Calculations with RPBE in SIESTA 5.4.2 gave effective hole mass and band gap for 9 crystals that contain barium. The table collects the results. Relaxation of the structures was done separately, with PBEsol. No calculation enters the mean atomic mass. It is fixed by the composition.

<table>
<tr><th>crystal</th><th>hole mass (mₑ)</th><th>band gap (eV)</th><th>mean atomic mass (u)</th></tr>
<tr><td>BaHfAl2O6 (R32)</td><td>1.1</td><td>3.35</td><td>46.58</td></tr>
<tr><td>BaZrAl2O6 (R32)</td><td>1.1</td><td>3.10</td><td>37.85</td></tr>
<tr><td>Ba2WPbO6 (I4/m)</td><td>0.4</td><td>2.06</td><td>76.17</td></tr>
<tr><td>Ba2LiScO4 (P4/mmm)</td><td>1.0</td><td>2.06</td><td>48.82</td></tr>
<tr><td>Ba2TiSnO6 (P4/mmm)</td><td>1.3</td><td>1.88</td><td>53.72</td></tr>
<tr><td>Ba2HfTiO6 (P4/mmm)</td><td>1.2</td><td>1.84</td><td>59.70</td></tr>
<tr><td>BaTiAl2O6 (R32)</td><td>1.0</td><td>1.60</td><td>33.52</td></tr>
<tr><td>BaLa3As3S (P-6m2)</td><td>0.4</td><td>0.80</td><td>101.36</td></tr>
<tr><td>BaAl2SnO6 (R32)</td><td>1.1</td><td>0.40</td><td>40.60</td></tr>
</table>

Of the crystals in the table, BaHfAl2O6 has the largest band gap, at 3.35 eV. The smallest band gap belongs to BaAl2SnO6, at 0.40 eV. The band gap does not follow the mean atomic mass in any clear way here. The series BaTiAl2O6 1.60 eV, BaZrAl2O6 3.10 eV, BaHfAl2O6 3.35 eV differs in one element only, taken from one group. Each step down raises the band gap.